Volume per atom and density for crystals that contain lanthanum

We calculated the volume per atom and density of 19 crystals that contain lanthanum with r2SCAN, using the unnamed plane-wave code. The values are collected below. The column for mean atomic mass is taken from the formula of each crystal rather than calculated. A calculated structure is not proof that a crystal can be made. Several of the crystals here are known only from calculations.

```
crystal     structure  volume per atom (Å³)  density (g/cm³)  mean atomic mass (u)
LaLuRh6B4      P6/mmm                13.283             10.2                  81.2
La2Pt2BiSb      P-4m2                27.248             10.1                 166.5
LaAg2            Imma                24.346              8.1                 118.2
LaAl7Au3         R-3c                18.504              7.5                  83.5
La2MgIn9        P-3m1                26.365              7.0                 111.3
La2Zn          I4/mcm                28.479              6.7                 114.4
LiLaGa3In3      P-4m2                22.137              6.6                  87.4
LaGe2          I4/mmm                27.198              5.8                  94.7
LaScO3           Pnma                13.320              5.8                  46.4
SrLaTi2O6       I-42m                12.043              5.8                  41.8
LaN2         fluorite                16.572              5.6                  55.6
LaAl2Sb2        P-3m1                27.196              5.3                  87.3
LaScO3           C2/m                14.552              5.3                  46.4
LaAl3Ag          I4mm                21.081              5.2                  65.5
NaLaTi2O6        Cmmm                11.636              5.0                  35.4
LaP         rock salt                27.977              5.0                  84.9
LaPO4        I4_1/amd                13.791              4.7                  39.0
Sr3LaSi8          R32                23.121              3.7                  52.2
La2YH6F3         R-3m                16.306              3.6                  35.8
```

The highest density in the table belongs to LaLuRh6B4 (10.2 g/cm³), the lowest to La2YH6F3 (3.6 g/cm³). The mean atomic mass and the density tend to rise together: where the mean atomic mass is higher, the density is usually higher. LaP goes against this tendency. Its mean atomic mass is higher than that of LaScO3 (Pnma) (84.9 u against 46.4 u), yet its density is lower (5.0 g/cm³ against 5.8 g/cm³). LaP is less dense than LaScO3 (Pnma) even though its atoms are heavier. They take up more room, with a volume per atom of 27.977 Å³ against 13.320 Å³. Since density is mean atomic mass divided by volume per atom, this accounts for the difference. La2Zn and LaLuRh6B4 also go against the trend: La2Zn has the higher mean atomic mass (114.4 u against 81.2 u), yet its density is lower than that of LaLuRh6B4 (6.7 g/cm³ against 10.2 g/cm³). Although the atoms of La2Zn are heavier on average than those of LaLuRh6B4, they take up more room: 28.479 Å³ against 13.283 Å³ per atom. Density is mean atomic mass over volume per atom, so the larger volume makes La2Zn the less dense crystal.